### Calculated shear modulus, bulk modulus, lattice parameter a and Debye temperature for crystals of the ReO3 type

I calculated the shear modulus, bulk modulus, lattice parameter a and Debye temperature for 7 crystals of the ReO3 type with PET-OMAD-S, using UPET 0.3.1, and put the results in the table below.

```
crystal  shear modulus (GPa)  bulk modulus (GPa)  a (Å)  elastic Debye temperature (K)
ScF3                      42               93.12   4.02                            527
WS3                       39              101.27   4.64                            329
AlF3                      75              126.54   3.61                            731
MoO3                     115              216.57   3.79                            711
OsO3                     131              228.44   3.73                            583
WO3                      125              233.97   3.81                            585
ReO3                     133              246.62   3.75                            595
```

WS3 has the largest lattice parameter a in the table (4.64 Å), and AlF3 has the smallest lattice parameter a (3.61 Å). Broadly, the crystals with a larger lattice parameter a are the ones with a lower Debye temperature, though there are exceptions. A case that breaks the pattern is MoO3. Its lattice parameter a is larger than that of OsO3 (3.79 Å vs. 3.73 Å), and still its Debye temperature is higher, 711 K against 583 K for OsO3. Taking the 4 crystals that contain oxygen as one group, their mean lattice parameter a is 3.77 Å, while the other crystals average 4.09 Å.